Below are 7 crystals of space group Cc. Their band gaps were computed at the AM05 level with SIESTA. The geometries used here come from an earlier relaxation with r2SCAN. One column is not a calculated result. The mean atomic mass follows from the formula of each crystal.

| crystal | band gap (eV) | mean atomic mass (u) |
|---|---|---|
| Mg2GeSnO6 | 2.105 | 33.59 |
| Ga3AsP2 | 1.487 | 57.67 |
| ZnSiAsP | 1.165 | 49.84 |
| Ga2InAsP2 | 0.983 | 65.19 |
| GaIn2AsP2 | 0.633 | 72.71 |
| AlGa2Sb3 | 0.526 | 88.62 |
| In3AsP2 | 0.389 | 80.22 |

Of all the crystals, Mg2GeSnO6 has the largest band gap, with 2.105 eV. At the other end stands In3AsP2, with 0.389 eV. Compare any two crystals in the table. In most cases, the one with the higher mean atomic mass has the smaller band gap. Ga3AsP2 and ZnSiAsP run against this tendency. Although Ga3AsP2 has the higher mean atomic mass (57.67 u, compared with 49.84 u for ZnSiAsP), its band gap of 1.487 eV is larger than the 1.165 eV of ZnSiAsP. Of the crystals in the table, 3 contain indium. Their average band gap is 0.668 eV. For the remaining crystals the average is 1.321 eV.